Here we list elastic constant C11, Young's modulus and minimum optical phonon frequency for 12 crystals of space group R3m. The calculations used PET-OMat-S and were run in UPET.

| crystal | C11 (GPa) | Young's modulus (GPa) | min. optical phonon at Γ (cm⁻¹) |
|---|---|---|---|
| AlBAsN | 311.13 | 236.54 | 153.49 |
| TiCoNiSi3 | 230.42 | 159.18 | 141.85 |
| LiMn2NiSb2 | 114.51 | 78.76 | 64.22 |
| In2CoNiBi2 | 108.00 | 70.73 | 61.67 |
| Ga3In2N5 | 254.84 | 194.39 | 60.46 |
| Al2Ga3As4P | 126.47 | 100.83 | 46.87 |
| Zn2CuAuGe2 | 104.66 | 45.24 | 36.31 |
| Cd2TeSe | 62.06 | 37.39 | 31.14 |
| Al4CdAs4Te | 106.28 | 79.20 | 29.62 |
| GaIn4Sb2As3 | 78.40 | 59.24 | 27.28 |
| In5Sb3N2 | 45.48 | 29.17 | 20.94 |
| Zn5Hg2Te6S | 62.68 | 44.76 | 15.55 |

AlBAsN has the highest Young's modulus in the table, 236.54 GPa. In5Sb3N2 has the lowest Young's modulus, 29.17 GPa. The table shows a trend. Where the elastic constant C11 is higher, the Young's modulus is mostly higher. LiMn2NiSb2 is an exception. Its elastic constant C11 is higher than that of Al4CdAs4Te (114.51 GPa against 106.28 GPa). Yet its Young's modulus is lower: 78.76 GPa against 79.20 GPa. Mean Young's modulus: 153.37 GPa for the 3 crystals that contain nitrogen, 75.04 GPa for the others.